## Table of ionisation energy, band gap and electron affinity for films with (010) faces

Here are 10 films with (010) faces with their ionisation energy, band gap and electron affinity. The values come from PBEsol calculations run in CP2K. The crystal structures were relaxed with r2SCAN beforehand.

```
crystal	crystal structure	film	ionisation energy (eV)	band gap (eV)	electron affinity (eV)
LiBO2(010)	P2_1/c	6.6 Å	6.4	5.3	1.1
KClO3(010)	P2_1/m	11.2 Å	6.7	5.1	1.6
Sc2HfGeO7(010)	Cm	8.8 Å	6.7	3.9	2.8
LiHC2O2(010)	P-1	14.1 Å	6.3	3.0	3.3
TaNbO5(010)	P2_1/m	9.6 Å	6.2	1.9	4.3
CuAgS(010)	Pnma	5.9 Å	5.3	1.5	3.9
Nb2O5(010)	Pmmn	19.3 Å	5.9	1.2	4.7
TaVO5(010)	P2_1/m	9.3 Å	6.4	1.1	5.3
ZnCd2Hg3Te3S3(010)	Cm	13.0 Å	5.2	0.5	4.7
HgP4(010)	P2_1/c	15.6 Å	5.1	0.4	4.6
```

As a rule, though with exceptions, the electron affinity is smaller where the band gap is larger. TaVO5(010) and HgP4(010) go against this. TaVO5(010) has the larger band gap of the two (1.1 eV against 0.4 eV), yet its electron affinity is larger: 5.3 eV against 4.6 eV. Of all the crystals here, LiBO2(010) has the smallest electron affinity, 1.1 eV, and TaVO5(010) the largest, 5.3 eV.